### Table of minimum direct gaps: crystals that contain phosphorus

This table holds calculated minimum direct gaps for 10 crystals that contain phosphorus. The calculations were done in GPAW at the HSE06@PBE level. All structures come from a preceding relaxation carried out with PBEsol. The mean atomic mass in the table is not a result of the calculations. It follows directly from the formula. Whether each of these crystals can be made is not something these calculations answer. Some of them exist only on paper.

| crystal | mean atomic mass (u) | minimum direct gap (eV) |
|---|---|---|
| Hg2P3Cl (C2/c) | 88.26 | 2.3 |
| Ba3Na3BiP2 (P-6) | 83.54 | 1.1 |
| AlGaIn4As5P (Cm) | 80.13 | 0.8 |
| NaLaZn2Cd2P4 (Pm) | 64.14 | 1.3 |
| AlGa7As5P3 (Pm) | 61.41 | 1.8 |
| AlInP2 (Cm) | 50.94 | 2.4 |
| SrLiP (P-62m) | 41.84 | 2.2 |
| Al2AsP (F-43m) | 39.96 | 2.1 |
| Al6P5N (P31m) | 27.56 | 2.5 |
| Li16Ta2P8O (R-3) | 27.29 | 2.6 |

Crystals with a larger minimum direct gap mostly have a lower mean atomic mass. One exception is Hg2P3Cl. Its minimum direct gap is larger than that of NaLaZn2Cd2P4 (2.3 eV against 1.3 eV), and still its mean atomic mass, at 88.26 u, is higher than that of NaLaZn2Cd2P4, at 64.14 u. The minimum direct gap ranges from 0.8 eV for AlGaIn4As5P to 2.6 eV for Li16Ta2P8O.